Crystals of four elements: band gaps

The table lists the band gaps of 10 crystals of four elements, calculated with AM05 in Quantum ESPRESSO. Before these calculations, all structures had been relaxed with HSE06. The mean atomic mass needs no calculation beyond the formula. Whether each of these crystals can actually be made is not shown by such calculations, and some are known only on paper.

<table>
<tr><th>crystal</th><th>structure</th><th>mean atomic mass (u)</th><th>band gap (eV)</th></tr>
<tr><td>AlGa4P4N</td><td>R3m</td><td>44.38</td><td>0.2</td></tr>
<tr><td>ZnCdSn2O6</td><td>R3</td><td>51.12</td><td>1.0</td></tr>
<tr><td>Sc2GeSnO7</td><td>Cm</td><td>35.75</td><td>3.7</td></tr>
<tr><td>Au2SiPbS4</td><td>I222</td><td>94.68</td><td>1.6</td></tr>
<tr><td>SrCaGe2O6</td><td>Pmma</td><td>36.90</td><td>0.5</td></tr>
<tr><td>RuPb2BiO6</td><td>Fm-3m</td><td>82.04</td><td>0.0</td></tr>
<tr><td>LaYSi2O7</td><td>C2</td><td>36.00</td><td>4.9</td></tr>
<tr><td>LaYSi2O7</td><td>C2/c</td><td>36.00</td><td>4.8</td></tr>
<tr><td>Ca2HfTiO6</td><td>P4/mmm</td><td>40.25</td><td>1.8</td></tr>
<tr><td>AlCdAgTe3</td><td>Cm</td><td>105.01</td><td>0.4</td></tr>
</table>

The band gap ranges from 0.0 eV for RuPb2BiO6 to 4.9 eV for LaYSi2O7 (C2). Mean atomic mass and band gap tend to move in opposite directions, a higher mean atomic mass mostly paired with a smaller band gap.

One exception is Au2SiPbS4. Its mean atomic mass is higher than that of AlGa4P4N, 94.68 u against 44.38 u, but its band gap is larger, 1.6 eV against 0.2 eV. AlCdAgTe3 is a further exception: its mean atomic mass is higher than that of RuPb2BiO6 (105.01 u against 82.04 u), yet its band gap is larger (0.4 eV against 0.0 eV). For the 3 crystals that contain silicon, the mean band gap is 3.8 eV. For the rest it is 1.1 eV.